Calculated electron affinity, ionisation energy and band gap for films that contain arsenic

Here we have 6 films that contain arsenic, and the table gives their electron affinity, ionisation energy and band gap as we calculate them with revPBE in VASP. The structures we start from come out of an earlier relaxation with PBE, not with the method used here.

```
crystal,crystal structure,film,electron affinity (eV),ionisation energy (eV),band gap (eV)
Al5AsP4(100),I-4,17.6 Å,4.454,5.060,0.6
In3SbAsP(100),–,"9 Å, As at the surface",3.989,4.613,0.6
AlGa2As2P(100),Imm2,8.0 Å,3.936,5.139,1.2
In5Sb2As3(100),Imm2,9.0 Å,3.889,4.676,0.8
In6BiSb2AsP2(100),–,"9 Å, Bi at the surface",3.842,4.135,0.3
AlIn2As2P(11-20),P3m1,8.4 Å,3.805,5.089,1.3
```

- Of all these crystals, In6BiSb2AsP2(100) shows the lowest ionisation energy at 4.135 eV, while AlGa2As2P(100) reaches 5.139 eV, the highest ionisation energy here.
- If we compare any two crystals, the one with the higher ionisation energy most often has the larger band gap as well.
- Take Al5AsP4(100) and In5Sb2As3(100). The ionisation energy of Al5AsP4(100) is higher, 5.060 eV against 4.676 eV, but its band gap, 0.6 eV, is smaller than that of In5Sb2As3(100), 0.8 eV.
- The 3 crystals that contain antimony have a mean ionisation energy of 4.475 eV, and the others have one of 5.096 eV.
- The ionisation energy doesn't separate Al5AsP4(100) from AlIn2As2P(11-20) (5.060 eV against 5.089 eV), but the band gap does: 0.6 eV against 1.3 eV.